Films that contain cadmium: calculated ionisation energy, band gap and surface energy

What follows is a table of 21 films that contain cadmium together with their ionisation energy, band gap and surface energy, each value calculated with PBE in GPAW.

```
crystal,crystal structure,film,ionisation energy (eV),band gap (eV),surface energy (J/m²)
Cs2CdCl4(100),I4/mmm,10.8 Å,6.0,3.143,0.13
ZnCdHgTe3(010),Imm2,4.6 Å,5.2,1.586,0.14
Cd2TeSe(11-20),P3m1,4.5 Å,5.7,2.150,0.16
Cd2HgTe3(100),I-4m2,9.4 Å,5.2,1.058,0.17
MnCdTe2(11-20),P-3m1,8.5 Å,5.0,0.213,0.17
Cd2TeS(11-20),R3m,8.9 Å,5.6,1.379,0.18
CdSe2(001),Pa-3,10.1 Å,5.0,0.614,0.19
MgCd3Te2Se2(11-20),P3m1,11.3 Å,5.4,1.394,0.20
Cd3TeSeS(010),Imm2,4.4 Å,5.4,1.629,0.20
ZnCd2TeSe2(11-20),P3m1,4.4 Å,5.6,1.971,0.20
Zn2CdTe3(11-20),P3m1,6.7 Å,5.3,1.632,0.23
Cd4SeS3(010),Cm,4.2 Å,6.1,2.273,0.24
CdHgS2(11-20),R3m,6.3 Å,5.8,1.295,0.29
Zn2CdSe3(11-20),P3m1,6.2 Å,5.7,1.694,0.30
MgCd2SeS2(11-20),P3m1,4.2 Å,6.2,2.394,0.31
MgCdTe2(11-20),R3m,13.9 Å,5.6,1.677,0.31
CdPb2As2(100),Cmc2_1,6.7 Å,4.1,0.195,0.40
Li4CdP2(11-20),R-3m,6.6 Å,4.2,0.925,0.51
Mg2ZnCdO4(110),P4mm,4.4 Å,5.1,1.377,0.64
CdSnO3(100),C2/m,11.6 Å,6.9,0.827,0.74
HfCdO3(001),C2/m,14.1 Å,6.1,2.547,0.84
```

The highest ionisation energy in this set belongs to CdSnO3(100) (6.9 eV), and the lowest ionisation energy belongs to CdPb2As2(100) (4.1 eV). As a broad tendency, the crystals with a larger band gap are also the ones with a higher ionisation energy, though not in every case. The comparison between ZnCd2TeSe2(11-20) and CdSnO3(100) departs from this pattern, since ZnCd2TeSe2(11-20) has the larger band gap, 1.971 eV against 0.827 eV, while its ionisation energy is lower, 5.6 eV against 6.9 eV. The 3 crystals that contain oxygen have a mean ionisation energy of 6.0 eV, while the remaining crystals average 5.4 eV.